For 20 crystals that contain aluminium, volume per atom and maximum atomic spin moment as calculated with PBE using VASP 6.6.1. Mean atomic mass: from the formula, not from the calculations.

| crystal | structure | mean atomic mass (u) | volume per atom (Å³) | max. spin moment of an atom (μB) |
|---|---|---|---|---|
| Mn2Al6Mo3 | P-1 | 50.9 | 14.87 | 3.00 |
| TiAl2Co2 | I4/mmm | 43.9 | 13.41 | 1.33 |
| AlGaFe4Co6 | I4/mmm | 56.1 | 11.63 | 2.80 |
| LuAl7Fe5 | Imm2 | 49.5 | 14.25 | 2.20 |
| Al2FeCo3 | P-3m1 | 47.8 | 11.55 | 2.70 |
| Al3Ni9C | P4/mmm | 47.8 | 11.14 | 0.00 |
| LuMn4Al7Fe | Imm2 | 49.2 | 14.59 | 1.84 |
| Ba7V2Al11 | P-3m1 | 68.0 | 27.23 | 2.50 |
| VAlBi | P3_112 | 95.6 | 18.81 | 0.75 |
| Al2CoNiRu | I4mm | 54.5 | 12.94 | 1.74 |
| CaAl9Fe3 | R32 | 34.7 | 16.67 | 0.88 |
| Nb13Mn8Al9 | R3m | 63.0 | 15.39 | 0.00 |
| Lu4Al12Ni | Im-3m | 63.7 | 18.07 | 0.00 |
| Zr3AlFe8 | R3m | 62.3 | 13.91 | 1.91 |
| Zr2MnAl | Heusler | 66.1 | 17.86 | 0.24 |
| AlNiBi2O6 | P4/mmm | 60.0 | 11.05 | 0.19 |
| CaMnAl3Pt6 | P6_3/mmc | 122.4 | 16.35 | 3.73 |
| AlCoCu2 | R3m | 53.3 | 12.38 | 1.16 |
| ScAlNi | Amm2 | 43.5 | 15.62 | 0.00 |
| Al3CoAg2 | P3m1 | 59.3 | 15.43 | 0.54 |

For the 5 crystals that contain nickel, the mean maximum atomic spin moment is 0.39 μB, compared with 1.71 μB for the rest. No clear link between maximum atomic spin moment and volume per atom appears here.

With PBE, volumes usually come out a little above measured values, and densities a little below.